Results for crystals that contain molybdenum: Fermi velocity and maximum zone-centre phonon frequency without LO shift

Calculations with PBE in VASP 6.6.1 provide the Fermi velocity and maximum zone-centre phonon frequency without LO shift of 20 crystals that contain molybdenum, which are set out in the table below.

```
crystal      structure  mean Fermi velocity (×10⁵ m/s)  max. phonon at Γ, no LO shift (cm⁻¹)
TaW2Mo            P2/m                            7.50                                 234.9
AlCo2Mo         P4/mmm                            3.74                                 342.8
ScTaMo2           P2/m                            4.14                                 264.5
TiCr2Mo        Heusler                            4.16                                 303.9
RuMoN2           P-3m1                            3.67                                 503.9
TaMo3       Cu3Au type                            3.32                                 214.4
TiMoN              R3m                            3.65                                 570.8
AlMo3            Fm-3m                            4.35                                 317.6
Al2NiMo        Heusler                            4.00                                 315.1
TiTaMo2        Heusler                            4.86                                 257.1
Al2Mo     antifluorite                            3.88                                 270.6
TaMoC2          P4/mmm                            6.73                                 589.5
WMoN2            P-3m1                            7.20                                 600.1
NbMoN2           P-3m1                            5.92                                 578.2
TaWMo2         Heusler                            7.03                                 227.6
ZrW2Mo            P2/m                            4.91                                 253.9
AlMo3       Cu3Au type                            4.39                                 327.8
Ag3Mo            Fm-3m                            1.57                                 164.8
WMo               Cmme                            7.20                                 247.6
TiAlCoMo         F-43m                            2.43                                 319.2
```

The Fermi velocity offers little guidance as to the maximum zone-centre phonon frequency without LO shift here, since the two show no clear connection across the table.